## Properties of crystals that contain oxygen: density, formation energy and band gap

The table lists the density, formation energy and band gap of 12 crystals that contain oxygen, as calculated with r2SCAN in VASP.

\begin{tabular}{lrrrr}
\hline
crystal & structure & density (g/cm³) & formation energy (eV/atom) & band gap (eV) \\
\hline
LiInO & P4\_222 & 4.60 & -1.102 & 0.000 \\
SrPbO3 & P6\_3mc & 6.12 & -1.679 & 1.821 \\
CaIrO3 & Cmcm & 8.17 & -1.899 & 0.000 \\
ScIn3O6 & Cm & 6.22 & -2.289 & 2.439 \\
YBiO3 & P-3m1 & 7.93 & -2.532 & 2.528 \\
HfSiSn2O8 & Immm & 7.12 & -2.540 & 2.856 \\
TiWO4 & Pmmm & 7.50 & -2.625 & 0.000 \\
ScAl4GaIn2O12 & P1 & 4.86 & -2.725 & 3.026 \\
Sr2ZrFeO6 & Fm-3m & 5.67 & -2.898 & 0.000 \\
Sr2MgWO6 & P4/mcc & 6.33 & -2.943 & 1.861 \\
SrCaO2 & P4/nmm & 4.23 & -3.095 & 3.912 \\
ZrHfTiGeO8 & P222 & 6.95 & -3.220 & 3.319 \\
\hline
\end{tabular}

Across the table, the band gap shows no clear dependence on the density. Among the listed crystals, 3 contain indium. Their mean density is 5.23 g/cm³, compared with 6.67 g/cm³ for the rest. The density is highest for CaIrO3 and lowest for SrCaO2, with values of 8.17 g/cm³ and 4.23 g/cm³ respectively.

Calculations of this kind do not establish that every one of these crystals can be made. Some of them exist only on paper.